# Transverse speed of sound, Poisson's ratio, longitudinal speed of sound and mean nearest-neighbour distance of crystals that contain oxygen

The table lists the transverse speed of sound, Poisson's ratio, longitudinal speed of sound and mean nearest-neighbour distance of 10 crystals that contain oxygen, calculated with BLYP in SIESTA.

| crystal | structure | transverse speed of sound (km/s) | Poisson's ratio | longitudinal speed of sound (km/s) | mean nearest-neighbour distance (Å) |
|---|---|---|---|---|---|
| Zn4SO3 | P-43m | 2.646 | 0.33 | 5.266 | 2.0955 |
| ScGa2BiO6 | R3 | 2.652 | 0.31 | 5.021 | 2.0386 |
| Zn2SO | P-4m2 | 2.691 | 0.33 | 5.346 | 2.1607 |
| LaGa2BiO6 | R3 | 2.705 | 0.28 | 4.861 | 2.0970 |
| Zn4S3O | P-43m | 2.945 | 0.30 | 5.496 | 2.2160 |
| ZnO | zinc blende | 3.113 | 0.34 | 6.255 | 2.0239 |
| WO3 | P4/nmm | 3.514 | 0.25 | 6.121 | 1.8518 |
| TiSiO4 | F-43m | 3.739 | 0.39 | 8.786 | 1.6795 |
| WO3 | P6/mmm | 4.203 | 0.24 | 7.173 | 1.9302 |
| KTaO3 | cubic perovskite | 4.237 | 0.22 | 7.103 | 2.1963 |

Longitudinal speed of sound and transverse speed of sound are positively correlated in this set: crystals whose longitudinal speed of sound is higher mostly have a higher transverse speed of sound. This does not apply to every pair. Zn4SO3 has a higher longitudinal speed of sound than LaGa2BiO6 (5.266 km/s and 4.861 km/s) and nevertheless a lower transverse speed of sound (2.646 km/s and 2.705 km/s). A further deviation concerns TiSiO4. Its longitudinal speed of sound is higher than that of KTaO3 (8.786 km/s against 7.103 km/s), but its transverse speed of sound is nevertheless lower, at 3.739 km/s compared with 4.237 km/s for KTaO3.